Calculated values of the distance to the site's neighbours, change in volume per atom and substitution energy are reported for 7 point defects in crystals that contain titanium. The unnamed code was used throughout, with PBEsol as the method.

| crystal | crystal structure | defect | mean distance to neighbours (Å) | change in volume (%) | substitution energy (eV) |
|---|---|---|---|---|---|
| TiS2 | Fd-3m | Hf-doped, cell of 48 atoms | 2.50 | 1.19 | -0.590 |
| Hf4TiC2N3 | R3m | Zr-doped, cell of 30 atoms | 2.31 | 0.30 | 0.189 |
| Ti3Se4 | P6_3/m | P-doped, cell of 28 atoms | 2.45 | -0.35 | 0.887 |
| Ti2Al2NiCu2Ir | P-4m2 | Cd-doped, cell of 32 atoms | 2.66 | 2.04 | 1.259 |
| Zr2Ti3N5 | R-3m | V-doped, cell of 40 atoms | 2.12 | -0.43 | 1.629 |
| ZrTi3O8 | Pm | Nb-doped, cell of 24 atoms | 1.93 | 3.01 | 1.768 |
| ZrTiO4 | Pmma | V-doped, cell of 48 atoms | 1.94 | -0.34 | 2.568 |

On the whole, crystals with a larger distance to the site's neighbours are found to have a lower substitution energy. This tendency does not hold for Cd-doped Ti2Al2NiCu2Ir and Zr-doped Hf4TiC2N3. Although Cd-doped Ti2Al2NiCu2Ir has the larger distance to the site's neighbours of the two (2.66 Å against 2.31 Å), its substitution energy, 1.259 eV, is higher than that of Zr-doped Hf4TiC2N3, 0.189 eV. Only neutral defects are treated here. Their energies are referenced to the pure elements, with which atoms are exchanged.